Calculated defect formation energy, outward shift of the neighbours and maximum shift of a host atom of gallium vacancies

For 10 gallium vacancies, the defect formation energy, outward shift of the neighbours and maximum shift of a host atom were calculated with PBEsol using VASP. The results are collected in the following table.

| crystal | crystal structure | defect | defect formation energy (eV) | mean outward shift of neighbours (Å) | max. shift of a host atom (Å) |
|---|---|---|---|---|---|
| GaInO3 | R3c | Ga vacancy, cell of 39 atoms | 9.19 | 0.2 | 0.23 |
| GaIn3Sb4 | Amm2 | Ga vacancy, cell of 31 atoms | 2.01 | −0.3 | 0.42 |
| Ga2AsN | R3m | Ga vacancy (4-fold site), cell of 27 atoms | 0.48 | 0.1 | 0.47 |
| GaAl3N4 | Cm | Ga vacancy, −2.25% biaxial strain in the (001) plane, cell of 31 atoms | 7.59 | 0.1 | 0.15 |
| AlGaIn2N4 | I-4 | Ga vacancy, cell of 31 atoms | 7.73 | 0.2 | 0.24 |
| Ga4Sb3As | R3m | Ga vacancy (site 3 of 4), cell of 31 atoms | 1.83 | −0.4 | 0.40 |
| BaGaCuP2 | I-4m2 | Ga vacancy, cell of 24 atoms | 1.60 | −0.1 | 0.11 |
| AlGa2PN2 | P3m1 | Ga vacancy (site 1 of 4), cell of 35 atoms | −0.53 | 0.5 | 0.49 |
| Ga2AsP | R3m | Ga vacancy (next to 1 As and 3 P), cell of 27 atoms | 3.96 | −0.2 | 0.35 |
| Ca2GaSn | Amm2 | Ga vacancy, cell of 27 atoms | 1.38 | −0.1 | 0.11 |

The largest outward shift of the neighbours in the table belongs to the Ga vacancy in AlGa2PN2 (0.5 Å), the smallest to the Ga vacancy in Ga4Sb3As (−0.4 Å). No clear relation between the maximum shift of a host atom and the outward shift of the neighbours can be seen in this table. The mean outward shift of the neighbours is 0.3 Å for the 3 crystals that contain aluminium and −0.1 Å for all other crystals in the table.

All defects are treated as neutral, and their energies refer to atoms exchanged with the pure elements.